**A look at density of states near the Fermi level, substitution energy and maximum atomic spin moment in point defects in crystals that contain iron**

What follows are the calculated density of states near the Fermi level, substitution energy and maximum atomic spin moment of 10 point defects in crystals that contain iron. The method was PBEsol, and the program was Quantum ESPRESSO.

| crystal | crystal structure | defect | DOS within 0.4 eV of the Fermi level (states/eV per atom) | substitution energy (eV) | max. spin moment of an atom (μB) |
|---|---|---|---|---|---|
| FeCo | CsCl type | Ru-doped, cell of 32 atoms | 0.8 | 0.74 | 2.8 |
| FeAg3C6N6 | P-31m | P-doped, cell of 32 atoms | 0.3 | −0.56 | 0.6 |
| FeSb | Cmcm | P-doped, cell of 32 atoms | 0.8 | −0.44 | 1.6 |
| Fe7Co | Im-3m | Ru-doped, cell of 32 atoms | 0.8 | 0.62 | 2.4 |
| Fe2CoNi3B6 | Amm2 | Cu-doped, cell of 24 atoms | 0.5 | 1.28 | 1.1 |
| Fe3Ni | Fm-3m | Ag-doped, cell of 32 atoms | 1.0 | 1.56 | 2.7 |
| VFeRu2 | Heusler | Mo-doped, cell of 32 atoms | 0.9 | 0.93 | 3.0 |
| LiFeO2 | I4_1/amd | Zn-doped, cell of 32 atoms | 0.6 | −0.38 | 2.6 |
| CrFeB4 | P-6m2 | Mn-doped, cell of 24 atoms | 0.5 | −0.22 | 0.1 |
| FeCo2Si | Heusler | Sb-doped, cell of 32 atoms | 1.1 | 2.35 | 2.7 |

Of all the crystals here, Sb-doped FeCo2Si has the highest substitution energy, at 2.35 eV. P-doped FeAg3C6N6 has the lowest, at −0.56 eV. Look down the table, and a pattern appears. A higher substitution energy generally goes with a higher density of states near the Fermi level. Cu-doped Fe2CoNi3B6 and P-doped FeSb go against this tendency. Cu-doped Fe2CoNi3B6 has the higher substitution energy, 1.28 eV against −0.44 eV. Yet its density of states near the Fermi level is lower, 0.5 states/eV per atom against 0.8 states/eV per atom. Among the crystals, 4 contain cobalt. Their mean substitution energy is 1.25 eV, compared with 0.15 eV for the others. No defect here is charged. Atoms added or removed are exchanged with the pure elements.